### Calculated maximum shift of a host atom, outward shift of the neighbours, maximum atomic spin moment and maximum gap near the Fermi level of point defects in crystals that contain lithium

The table covers 8 point defects in crystals that contain lithium. Its columns give the maximum shift of a host atom, outward shift of the neighbours, maximum atomic spin moment and maximum gap near the Fermi level. Every value comes from a calculation with r2SCAN in VASP.

| crystal | crystal structure | defect | max. shift of a host atom (Å) | mean outward shift of neighbours (Å) | max. spin moment of an atom (μB) | max. gap near the Fermi level (eV) |
|---|---|---|---|---|---|---|
| CaLiN | Pnma | Ca vacancy, cell of 23 atoms | 2.3 | -0.4 | 0.464 | 1.24 |
| Li2TiO3 | C2/c | Li-on-Ti antisite, cell of 36 atoms | 0.1 | 0.0 | 0.558 | 2.32 |
| LiO | P6_3/mmc | Li vacancy (site 1 of 2), cell of 31 atoms | 0.1 | 0.1 | 0.067 | 2.85 |
| Li2O | R-3m | Li vacancy, +1.6% biaxial strain in the (111) plane, cell of 23 atoms | 0.2 | 0.1 | 0.186 | 5.77 |
| Li2PtH4 | I4/mmm | Li vacancy, cell of 27 atoms | 0.1 | 0.1 | 0.179 | 2.22 |
| LiNbO3 | R3c | Li vacancy, cell of 39 atoms | 0.1 | 0.1 | 0.117 | 3.71 |
| Li2MnN2 | P-3m1 | Mn vacancy, cell of 44 atoms | 0.3 | 0.2 | 2.961 | 0.45 |
| LiGaS2 | Pna2_1 | Li-on-S antisite (site 1 of 2), cell of 32 atoms | 2.2 | 0.4 | 0.195 | 1.47 |

The Li vacancy in Li2O has the largest maximum gap near the Fermi level in the table, at 5.77 eV. The Mn vacancy in Li2MnN2 has the smallest, at 0.45 eV. Where the maximum atomic spin moment is larger, the maximum gap near the Fermi level is mostly smaller. Check the Li-on-Ti antisite in Li2TiO3 and the Li-on-S antisite in LiGaS2 for yourself. The Li-on-Ti antisite in Li2TiO3 has the larger maximum atomic spin moment (0.558 μB, against 0.195 μB for the Li-on-S antisite in LiGaS2), yet its maximum gap near the Fermi level (2.32 eV) is larger than that of the Li-on-S antisite in LiGaS2 (1.47 eV). The Li vacancy in Li2O and the Li vacancy in LiO form another exception. The Li vacancy in Li2O has the larger maximum atomic spin moment, 0.186 μB against 0.067 μB. Its maximum gap near the Fermi level is nonetheless larger, 5.77 eV against 2.85 eV.